**Computed density of states near the Fermi level and maximum atomic spin moment for crystals that contain aluminium**

The table lists the calculated density of states near the Fermi level and maximum atomic spin moment of 9 crystals that contain aluminium, obtained with PBEsol in the unnamed code. The mean atomic mass follows from the formula and is not a calculated result.

```
crystal,structure,DOS within 0.2 eV of the Fermi level (states/eV per atom),mean atomic mass (u),max. spin moment of an atom (μB)
AlCoNiCu,I-4m2,1.22,52,0.70
Y2AlCoO6,P-6m2,0.39,36,1.47
AlGaCo2Cu2Ru2,P4mm,1.13,68,1.09
Al2Co,CdI2 type,0.61,38,0.44
CeAl4,I4/mmm,1.48,50,0.55
TiAl2Ni,Heusler,1.06,40,0.00
TiAl5AgMo,P4/mmm,0.53,48,0.46
Mn3AlIr4,Im-3m,0.65,120,3.31
TiAlO3,R3c,0.50,25,0.68
```

Among these crystals, CeAl4 has the highest density of states near the Fermi level, at 1.48 states/eV per atom, and Y2AlCoO6 the lowest density of states near the Fermi level, at 0.39 states/eV per atom. In general, the density of states near the Fermi level is higher for crystals whose mean atomic mass is higher. Mn3AlIr4 runs against this tendency: its mean atomic mass is higher than that of CeAl4 (120 u vs. 50 u), but its density of states near the Fermi level is lower (0.65 states/eV per atom vs. 1.48 states/eV per atom).